Computed defect formation energy, outward shift of the neighbours, maximum shift of a host atom and density of states near the Fermi level for point defects in crystals that contain platinum

We report here the defect formation energy, outward shift of the neighbours, maximum shift of a host atom and density of states near the Fermi level of 9 point defects in crystals that contain platinum, as calculated at the PBEsol level in the unnamed code.

| crystal | crystal structure | defect | defect formation energy (eV) | mean outward shift of neighbours (Å) | max. shift of a host atom (Å) | DOS within 0.4 eV of the Fermi level (states/eV per atom) |
|---|---|---|---|---|---|---|
| Ni3PtSi4 | Pm | Pt-on-Ni antisite (site 2 of 3), cell of 32 atoms | −0.10 | 0.067 | 0.1 | 0.27 |
| Zn3Al2Pt3 | Pm | Pt vacancy (site 2 of 3), cell of 31 atoms | 1.70 | −0.016 | 0.2 | 0.28 |
| Al5Co4Pt | P4/mmm | Co vacancy (site 2 of 2), cell of 39 atoms | 1.40 | −0.043 | 0.1 | 0.44 |
| Pt2W | Immm | W vacancy, cell of 26 atoms | 1.63 | −0.004 | 0.1 | 0.59 |
| TiAlPt2 | P4/mmm | Al-on-Ti antisite, −1% biaxial strain in the (001) plane, cell of 48 atoms | 0.53 | 0.008 | 0.1 | 0.65 |
| Ta8Pt | I4/mmm | Pt-on-Ta antisite (8-fold site), cell of 27 atoms | 1.17 | 0.013 | 0.1 | 0.83 |
| AgPt3 | Cmmm | Pt vacancy (site 1 of 2), +0.5% biaxial strain in the (110) plane, cell of 31 atoms | 1.20 | −0.032 | 0.1 | 0.89 |
| FeNi2Pt | Cmmm | Fe vacancy, cell of 31 atoms | 1.37 | −0.007 | 0.0 | 1.01 |
| Fe12PdPt3 | I4/mmm | Pt vacancy (site 2 of 2), cell of 31 atoms | 3.13 | −0.069 | 0.1 | 1.19 |

A larger outward shift of the neighbours is, on the whole, accompanied by a lower defect formation energy. The W vacancy in Pt2W and the Pt vacancy in AgPt3 depart from this pattern: with −0.004 Å against −0.032 Å, the W vacancy in Pt2W has the larger outward shift of the neighbours, yet its defect formation energy of 1.63 eV is higher than the 1.20 eV found for the Pt vacancy in AgPt3. The Pt vacancy in Zn3Al2Pt3 also departs from the trend when compared with the Co vacancy in Al5Co4Pt, as it combines a larger outward shift of the neighbours (−0.016 Å versus −0.043 Å) with a higher defect formation energy (1.70 eV versus 1.40 eV). Of the crystals considered, the Pt vacancy in Fe12PdPt3 has the highest defect formation energy, at 3.13 eV, whereas the Pt-on-Ni antisite in Ni3PtSi4, at −0.10 eV, has the lowest. In each case the defect carries no charge, and the energy is referenced to exchange of atoms with the pure elements.